This section collects density of states near the Fermi level and volume per atom for 13 crystals that contain molybdenum. The values are results of vdW-DF-C09 calculations carried out with SIESTA 5.4.2. The mean atomic mass requires no calculation of the crystal. It is obtained from the formula alone.

<table>
<tr><th>crystal</th><th>DOS within 0.2 eV of the Fermi level (states/eV per atom)</th><th>volume per atom (Å³)</th><th>mean atomic mass (u)</th></tr>
<tr><td>ZrWMo (Imma)</td><td>0.507</td><td>18.096</td><td>123.7</td></tr>
<tr><td>LiMo3Te6 (P-3m1)</td><td>0.578</td><td>23.627</td><td>106.0</td></tr>
<tr><td>HfMoSi (Ima2)</td><td>0.567</td><td>16.181</td><td>100.8</td></tr>
<tr><td>FeMoPbP (Pm)</td><td>0.540</td><td>16.286</td><td>97.5</td></tr>
<tr><td>ZrMo2 (cubic Laves)</td><td>0.551</td><td>17.904</td><td>94.4</td></tr>
<tr><td>TaMoN2 (P3m1)</td><td>0.595</td><td>12.368</td><td>76.2</td></tr>
<tr><td>Mo3N2 (R3m)</td><td>0.527</td><td>11.121</td><td>63.2</td></tr>
<tr><td>HfTiMoN3 (Imm2)</td><td>0.404</td><td>10.342</td><td>60.7</td></tr>
<tr><td>MoSnS4 (P3m1)</td><td>0.221</td><td>19.713</td><td>57.1</td></tr>
<tr><td>MoC (WC type)</td><td>0.214</td><td>10.262</td><td>54.0</td></tr>
<tr><td>MoB (Cmcm)</td><td>0.439</td><td>10.257</td><td>53.4</td></tr>
<tr><td>NbMoO5 (Amm2)</td><td>0.342</td><td>13.488</td><td>38.4</td></tr>
<tr><td>VMoO5 (Amm2)</td><td>0.399</td><td>12.301</td><td>32.4</td></tr>
</table>

When the crystals are compared pairwise, the one with the higher density of states near the Fermi level mostly has the higher mean atomic mass too. An exception is found in TaMoN2 and ZrWMo. The density of states near the Fermi level is 0.595 states/eV per atom for TaMoN2 and 0.507 states/eV per atom for ZrWMo, so TaMoN2 has the higher density of states near the Fermi level, while its mean atomic mass, 76.2 u, is lower than that of ZrWMo, 123.7 u. Of all entries, MoC shows the lowest density of states near the Fermi level, 0.214 states/eV per atom, and TaMoN2 the highest, 0.595 states/eV per atom.